### Table of entropy at 298 K, transverse speed of sound and mean nearest-neighbour distance: elemental crystals

This table holds calculated entropy at 298 K, transverse speed of sound and mean nearest-neighbour distance for 7 elemental crystals. The calculations were done in VASP 6.6.1 at the PBEsol level.

\begin{tabular}{lrrr}
\hline
crystal & entropy at 298 K (J/(K·mol of atoms)) & transverse speed of sound (km/s) & mean nearest-neighbour distance (Å) \\
\hline
Au (fcc) & 48.1 & 1.1 & 2.8854 \\
Ba (bcc) & 62.6 & 1.3 & 4.2270 \\
Sn (Cmcm) & 45.5 & 1.8 & 2.8159 \\
Te (P3\_121) & 48.8 & 1.9 & 2.9114 \\
Cu (fcc) & 31.2 & 2.5 & 2.5221 \\
Ti (fcc) & 34.7 & 2.8 & 2.8656 \\
Ir (fcc) & 35.2 & 3.3 & 2.7104 \\
\hline
\end{tabular}

No crystal in the table exceeds the transverse speed of sound of Ir, which is 3.3 km/s, and none falls below that of Au, which is 1.1 km/s. If one sorts the crystals by transverse speed of sound, the entropy at 298 K mostly moves the other way: a higher transverse speed of sound tends to come with a lower entropy at 298 K. Compare Ir with Cu. The transverse speed of sound of Ir is higher (3.3 km/s against 2.5 km/s), while its entropy at 298 K is higher (35.2 J/(K·mol of atoms) against 31.2 J/(K·mol of atoms)), contrary to the tendency.